### Band gaps for a set of crystals of space group P4mm

Below are 12 crystals of space group P4mm. Their band gaps come from LDA calculations run in ABINIT. Structural relaxation was done first, with PBEsol, and the calculations here were run on the resulting structures. Unlike the other columns, the mean atomic mass comes from the formula, not from the calculations.

| crystal | band gap (eV) | mean atomic mass (u) |
|---|---|---|
| Sr2TiPbO6 | 0.7 | 53 |
| CaTi2PbO6 | 2.0 | 44 |
| Cs3TaNb2O9 | 1.5 | 61 |
| Sr2ZrTiO6 | 1.9 | 41 |
| ZrTiPb2O6 | 2.4 | 65 |
| SrHfO3 | 3.7 | 63 |
| K3TaNb2O9 | 1.5 | 42 |
| HfTiPb2O6 | 2.4 | 74 |
| CaHf2PbO6 | 2.9 | 70 |
| TiSnPb2O6 | 2.2 | 68 |
| WSO6 | 1.3 | 39 |
| BaTiO3 | 1.8 | 47 |

As a tendency, the crystals with the higher mean atomic masses are also those with the larger band gaps, with some exceptions. Sr2TiPbO6 and Sr2ZrTiO6 go the other way. Although the mean atomic mass of Sr2TiPbO6 is higher (53 u versus 41 u), its band gap of 0.7 eV is smaller than the 1.9 eV found for Sr2ZrTiO6. Cs3TaNb2O9 and CaTi2PbO6 likewise do not follow the pattern. Cs3TaNb2O9 has a higher mean atomic mass than CaTi2PbO6 (61 u and 44 u), while its band gap is smaller, at 1.5 eV for Cs3TaNb2O9 and 2.0 eV for CaTi2PbO6. The band gap is largest for SrHfO3 (3.7 eV) and smallest for Sr2TiPbO6 (0.7 eV).